**Distance to the site's neighbours, density of states near the Fermi level, substitution energy and change in volume per atom across zirconium-doped crystals**

The table lists the distance to the site's neighbours, density of states near the Fermi level, substitution energy and change in volume per atom of 12 zirconium-doped crystals, all calculated with PBEsol in the unnamed code.

```
crystal,crystal structure,defect,mean distance to neighbours (Å),DOS within 0.4 eV of the Fermi level (states/eV per atom),substitution energy (eV),change in volume (%)
ThAu,Cmcm,"Zr-doped, cell of 24 atoms",2.972,0.98,0.414,-1.76
FeNi3,Cu3Au type,"Zr-doped, cell of 32 atoms",2.564,0.83,-0.871,2.52
NbIr,P4/mmm,"Zr-doped, cell of 32 atoms",2.856,0.83,-0.312,0.66
Ti2Pd,I4/mmm,"Zr-doped, cell of 27 atoms",2.959,0.77,0.196,1.47
Y5Si3,P6_3/mcm,"Zr-doped, cell of 32 atoms",2.955,0.72,0.128,-1.32
WMo,Pmm2,"Zr-doped, cell of 32 atoms",2.770,0.52,-0.242,0.74
WN,WC type,"Zr-doped, cell of 36 atoms",2.230,0.49,-3.404,0.87
TaWMo,I4mm,"Zr-doped, cell of 27 atoms",2.973,0.49,0.503,0.61
Ti2PtIrSi4,Pm,"Zr-doped, cell of 32 atoms",2.647,0.46,0.049,1.22
Ti2WMoSi4,Pmm2,"Zr-doped, cell of 32 atoms",2.815,0.45,0.472,1.52
HfMoCN,P3m1,"Zr-doped, cell of 36 atoms",2.319,0.37,0.032,0.16
NbSi2,P6_422,"Zr-doped, cell of 27 atoms",2.736,0.31,0.055,1.28
```

The distance to the site's neighbours is largest for Zr-doped TaWMo at 2.973 Å and smallest for Zr-doped WN at 2.230 Å. The substitution energy and the distance to the site's neighbours tend to move together. Where the substitution energy is higher, the distance to the site's neighbours is mostly larger too. Zr-doped Ti2PtIrSi4 and Zr-doped NbIr go against this tendency. Zr-doped Ti2PtIrSi4 has the higher substitution energy (0.049 eV against -0.312 eV), yet its distance to the site's neighbours, 2.647 Å, is smaller than that of Zr-doped NbIr, 2.856 Å.

Energies below refer to neutral defects, with atoms added or removed by exchange with the pure elements.